The following table gathers calculated lattice parameter a, density and formation energy for 6 crystals with the rock-salt structure that contain oxygen. The calculations were performed in SIESTA at the optB88-vdW level. Unlike the other columns, the mean atomic mass is fixed by the formula alone and was not calculated.

| crystal | a (Å) | density (g/cm³) | mean atomic mass (u) | formation energy (eV/atom) |
|---|---|---|---|---|
| PbO | 5.28 | 10.1 | 112 | −1.18 |
| CdO | 4.76 | 7.9 | 64 | −1.35 |
| MnO | 4.43 | 5.4 | 35 | −1.53 |
| SrO | 5.18 | 5.0 | 52 | −3.25 |
| MgO | 4.26 | 3.5 | 20 | −3.10 |
| CaO | 4.82 | 3.3 | 28 | −3.45 |

The lattice parameter a ranges from 4.26 Å for MgO to 5.28 Å for PbO. Taken as a whole, the table shows the lattice parameter a increasing with the mean atomic mass, albeit not in every case. Compare CdO with SrO. With 64 u against 52 u, CdO has a higher mean atomic mass, yet its lattice parameter a of 4.76 Å is smaller than the 5.18 Å of SrO.